Films that contain nitrogen: ionisation energy, electron affinity and band gap

We calculated the ionisation energy, electron affinity and band gap for 15 films that contain nitrogen with optB88-vdW in SIESTA, and the results are listed below. The crystal structures themselves come from an earlier relaxation with PBEsol, a separate method.

```json
[
  {"crystal": "TiMoN2O2(001)", "crystal structure": "C2/m", "film": "6.3 Å", "ionisation energy (eV)": 6.42, "electron affinity (eV)": 5.1, "band gap (eV)": 1.3},
  {"crystal": "GaIn3N4(010)", "crystal structure": "Cm", "film": "5.2 Å", "ionisation energy (eV)": 5.32, "electron affinity (eV)": 4.8, "band gap (eV)": 0.5},
  {"crystal": "InN(110)", "crystal structure": "zinc blende", "film": "8.8 Å", "ionisation energy (eV)": 5.33, "electron affinity (eV)": 4.8, "band gap (eV)": 0.5},
  {"crystal": "AlGa3In2N6(10-10)", "crystal structure": "P31m", "film": "4.9 Å", "ionisation energy (eV)": 5.26, "electron affinity (eV)": 4.5, "band gap (eV)": 0.7},
  {"crystal": "ZnSiN2(11-20)", "crystal structure": "R3m", "film": "6.1 Å", "ionisation energy (eV)": 5.75, "electron affinity (eV)": 4.2, "band gap (eV)": 1.6},
  {"crystal": "Si3N4(0001)", "crystal structure": "P6_3/m", "film": "5.8 Å", "ionisation energy (eV)": 6.30, "electron affinity (eV)": 4.0, "band gap (eV)": 2.3},
  {"crystal": "AlBN2(010)", "crystal structure": "Cm", "film": "4.0 Å", "ionisation energy (eV)": 4.97, "electron affinity (eV)": 3.9, "band gap (eV)": 1.0},
  {"crystal": "Ta3N5(001)", "crystal structure": "Cmcm", "film": "10.2 Å", "ionisation energy (eV)": 4.81, "electron affinity (eV)": 3.7, "band gap (eV)": 1.1},
  {"crystal": "AlIn2Sb2N(11-20)", "crystal structure": "P3m1", "film": "4.1 Å", "ionisation energy (eV)": 5.14, "electron affinity (eV)": 3.6, "band gap (eV)": 1.6},
  {"crystal": "Al2InB3N6(11-20)", "crystal structure": "–", "film": "9 Å, In at the surface", "ionisation energy (eV)": 4.35, "electron affinity (eV)": 3.6, "band gap (eV)": 0.8},
  {"crystal": "Hf2N2O(100)", "crystal structure": "C2/m", "film": "4.4 Å", "ionisation energy (eV)": 4.84, "electron affinity (eV)": 3.3, "band gap (eV)": 1.5},
  {"crystal": "ScAl3N4(010)", "crystal structure": "Cm", "film": "4.8 Å", "ionisation energy (eV)": 4.88, "electron affinity (eV)": 2.9, "band gap (eV)": 2.0},
  {"crystal": "Sc3Al2N5(110)", "crystal structure": "I4/mmm", "film": "4.3 Å", "ionisation energy (eV)": 3.59, "electron affinity (eV)": 2.3, "band gap (eV)": 1.3},
  {"crystal": "Al2B3SbN6(11-20)", "crystal structure": "–", "film": "9 Å, Sb at the surface", "ionisation energy (eV)": 5.03, "electron affinity (eV)": 1.9, "band gap (eV)": 3.1},
  {"crystal": "ScAl2B3N6(11-20)", "crystal structure": "–", "film": "9 Å, Sc at the surface", "ionisation energy (eV)": 3.44, "electron affinity (eV)": 1.0, "band gap (eV)": 2.4}
]
```

Of all the crystals in the table, TiMoN2O2(001) has the highest ionisation energy, 6.42 eV, and ScAl2B3N6(11-20) has the lowest, 3.44 eV. As a general tendency, the electron affinity is larger where the ionisation energy is higher. Al2B3SbN6(11-20) and Al2InB3N6(11-20) go against this. With 5.03 eV, Al2B3SbN6(11-20) has the higher ionisation energy (for Al2InB3N6(11-20) it is 4.35 eV), but the electron affinity of Al2B3SbN6(11-20), 1.9 eV, is smaller than that of Al2InB3N6(11-20), 3.6 eV.